**Crystals that contain yttrium: band gaps**

The rows hold 14 crystals that contain yttrium. Their band gaps are calculated values, obtained with WC in GPAW. r2SCAN was used for the relaxation that preceded these calculations. Mean atomic masses follow from the formulas. They are not results of the calculations.

| crystal | mean atomic mass (u) | band gap (eV) |
|---|---|---|
| LuY (P-6m2) | 132 | 0.000 |
| YSn3 (Cu3Au type) | 111 | 0.000 |
| YAg (CsCl type) | 98 | 0.000 |
| Y2CdSe4 (spinel) | 87 | 0.518 |
| YAs (rock salt) | 82 | 0.000 |
| YCo3 (R-3m) | 66 | 0.000 |
| LaY2TaO7 (Cmcm) | 55 | 3.619 |
| YScInN3 (Imm2) | 48 | 1.077 |
| YGa3InN5 (Imm2) | 48 | 0.701 |
| YGa5N6 (P-3m1) | 43 | 0.489 |
| YSc3InN5 (Imm2) | 41 | 0.537 |
| YAsO4 (I4_1/a) | 38 | 4.022 |
| YScGa2O6 (P-3m1) | 37 | 2.597 |
| YScAl2O6 (Imm2) | 28 | 3.725 |

The mean band gap is 3.491 eV for the 4 crystals that contain oxygen, and 0.332 eV for the rest. Crystals with a higher mean atomic mass tend to have a smaller band gap. Compare LaY2TaO7 with YSc3InN5. The mean atomic mass is 55 u for LaY2TaO7 and 41 u for YSc3InN5. The band gap is 3.619 eV and 0.537 eV. So LaY2TaO7 has the higher mean atomic mass and yet the larger band gap.